**Computed band gaps for crystals that contain arsenic**

Using HSEsol in VASP, we calculated the band gaps of 13 crystals that contain arsenic, and the results are collected in the table below. The crystal structures had already been relaxed with r2SCAN before these calculations were made. Unlike the other columns, the mean atomic mass was not calculated but simply read off the chemical formula.

```
crystal,structure,band gap (eV),mean atomic mass (u)
Sc4AsP3,Pm-3m,0.000,43.46
Al5SbAs2P2,R3m,0.877,46.85
MgGeAs2,P3m1,0.000,61.69
Al2Ga3InAs6,P3m1,1.070,68.96
CoAs2,P2_1/c,0.263,69.59
ZnGeAs2,I-42d,0.951,71.96
AlGa2SbAs2,P3m1,0.426,73.01
MgSnAs2,R3m,0.000,73.21
In3AsPN,P3m1,0.000,77.39
AlBiAsP,P3m1,0.000,85.46
In5As4P,Cm,0.443,90.48
SiPbAs2,I-42d,0.222,96.28
Ba3AsN,Pm-3m,0.656,100.18
```

With a mean atomic mass of 68.96 u, Al2Ga3InAs6 nearly matches CoAs2 at 69.59 u, yet the two part company on band gap, with 1.070 eV and 0.263 eV. There is no obvious pattern linking the mean atomic mass to the band gap in this set.